# Films with (001) faces that contain arsenic and their work function and mean nearest-neighbour distance

For 12 films with (001) faces that contain arsenic, work function and mean nearest-neighbour distance were calculated with Quantum ESPRESSO at the PBEsol level, and the results are collected below.

| crystal | crystal structure | film | work function (eV) | mean nearest-neighbour distance (Å) |
|---|---|---|---|---|
| Sr4AuAsC2(001) | – | 10 Å, As at the surface | 2.77 | 2.4715 |
| LiCoAs(001) | P4/nmm | 12.1 Å | 2.97 | 2.4356 |
| SnAs(001) | rock salt | 14.3 Å | 4.26 | 2.7786 |
| MoAs(001) | Pnma | 12.8 Å | 4.66 | 2.5208 |
| MnAs(001) | Pnma | 8.9 Å | 4.73 | 2.3644 |
| Nb3W3Si8As4(001) | – | 12 Å, As at the surface | 4.76 | 2.6132 |
| MoGeAs(001) | – | 8 Å, As at the surface | 4.81 | 2.6832 |
| Co4AsP3(001) | – | 11 Å, As at the surface | 4.85 | 2.1867 |
| NiAs2(001) | Pnnm | 8.8 Å | 4.87 | 2.2774 |
| AlAs(001) | rock salt | 10.5 Å | 4.90 | 2.5570 |
| PdAs2(001) | Pa-3 | 9.0 Å | 4.92 | 2.4426 |
| TaAs2(001) | C2/m | 13.5 Å | 5.03 | 2.5669 |

- In this table, mean nearest-neighbour distance and work function show no clear relation to each other.
- Although LiCoAs(001) and PdAs2(001) have nearly the same mean nearest-neighbour distance (2.4356 Å and 2.4426 Å), their work functions differ clearly, at 2.97 eV and 4.92 eV.
- Among these crystals, TaAs2(001) has the largest work function (5.03 eV) and Sr4AuAsC2(001) the smallest (2.77 eV).